Calculated change in volume per atom and distance to the site's neighbours of point defects in crystals that contain potassium

The following table holds 20 point defects in crystals that contain potassium. For each of them the change in volume per atom and distance to the site's neighbours were calculated with PET-MAD-S 1.6, and the program used was UPET.

| crystal | crystal structure | defect | change in volume (%) | mean distance to neighbours (Å) |
|---|---|---|---|---|
| Rb2KAu3Sb2 | R-3m | Sr-doped, cell of 32 atoms | −1.38 | 4.0380 |
| RbK2Cl3 | Immm | 10% Ba | 0.90 | 3.0904 |
| K2Mg5Sn3 | I4/mmm | 20% Au | −2.29 | 3.1719 |
| K3BaSe2Cl | P4/mmm | Te-doped, cell of 28 atoms | 2.09 | 3.3394 |
| KInSn | half-Heusler | Pb-doped, cell of 24 atoms | 0.94 | 3.2633 |
| KTiPBr2 | P-6m2 | Sn-doped, cell of 35 atoms | 3.01 | 2.8467 |
| KAu5 | P6/mmm | Ba-doped, cell of 36 atoms | 0.59 | 3.5655 |
| KCuF3 | cubic perovskite | 25% Au | 8.64 | 2.2010 |
| KYF4 | R-3m | Sr-doped, cell of 24 atoms | −2.72 | 2.4855 |
| K2NbSbO6 | P4/mmm | Hf-doped, cell of 40 atoms | 1.36 | 2.0670 |
| K2NbBiO6 | Fm-3m | Mo-doped, cell of 40 atoms | 0.28 | 1.9111 |
| KBe2BO3F2 | R32 | Rb-doped, cell of 36 atoms | 2.48 | 2.8279 |
| KLaSiS4 | P2_1/m | Y-doped, cell of 28 atoms | −0.99 | 2.8050 |
| KNaLi6Pb2O8 | P1 | Cd-doped, cell of 36 atoms | 4.01 | 2.1709 |
| KZrCuS3 | Cmcm | Cd-doped, cell of 36 atoms | 1.84 | 2.4634 |
| K2PtC2 | P-3m1 | 16.7% Au, +2% biaxial strain in the (0001) plane | 0.14 | 1.9857 |
| KIn4 | I4/mmm | Cs-doped, cell of 25 atoms | 1.73 | 3.8872 |
| K4BrCl3 | R-3m | Ca-doped, +1% biaxial strain in the (0001) plane, cell of 32 atoms | −1.03 | 2.8061 |
| KN3 | I4/mcm | S-doped, cell of 32 atoms | 3.09 | 2.8258 |
| K3Nb3B2O12 | P31m | Ba-doped, cell of 40 atoms | −0.22 | 3.0460 |

Of all the crystals in the table, Sr-doped Rb2KAu3Sb2 has the largest distance to the site's neighbours, 4.0380 Å, and Mo-doped K2NbBiO6 the smallest, 1.9111 Å. We find no clear connection between the distance to the site's neighbours and the change in volume per atom of these crystals. The distance to the site's neighbours hardly differs between Sr-doped KYF4 (2.4855 Å) and Cd-doped KZrCuS3 (2.4634 Å). Their changes in volume per atom, however, are quite different, −2.72 % against 1.84 %.